# A table of change in volume per atom, distance to the site's neighbours and density of states near the Fermi level for point defects in crystals that contain tellurium

The values in the following table, the change in volume per atom, distance to the site's neighbours and density of states near the Fermi level of 6 point defects in crystals that contain tellurium, were obtained from PBEsol calculations in VASP 6.6.1.

| crystal | crystal structure | defect | change in volume (%) | mean distance to neighbours (Å) | DOS within 0.4 eV of the Fermi level (states/eV per atom) |
|---|---|---|---|---|---|
| ScTe | P6_3/mmc | 25% Cl | −5.1 | 2.792 | 0.8 |
| Hg2TeS | R3m | Bi-doped, cell of 28 atoms | 0.2 | 2.794 | 0.2 |
| GeSb2Te4 | R-3m | Au-doped, cell of 28 atoms | −1.0 | 2.856 | 0.5 |
| InCuTeS | R3m | Pt-doped, cell of 28 atoms | 0.8 | 2.506 | 0.3 |
| Cu3PTe4 | I-42m | Cd-doped, cell of 32 atoms | 2.6 | 2.805 | 0.3 |
| LaTe | rock salt | Cl-doped, cell of 32 atoms | −1.5 | 3.073 | 0.7 |

Crystals with a larger change in volume per atom tend to have a lower density of states near the Fermi level. Not every pair fits, however. Compared with Bi-doped Hg2TeS, Cd-doped Cu3PTe4 has the larger change in volume per atom, 2.6 % against 0.2 %, and still its density of states near the Fermi level of 0.3 states/eV per atom is higher than the 0.2 states/eV per atom of Bi-doped Hg2TeS. Among these crystals, ScTe with 25% Cl has the smallest change in volume per atom, −5.1 %, and Cd-doped Cu3PTe4 the largest, 2.6 %.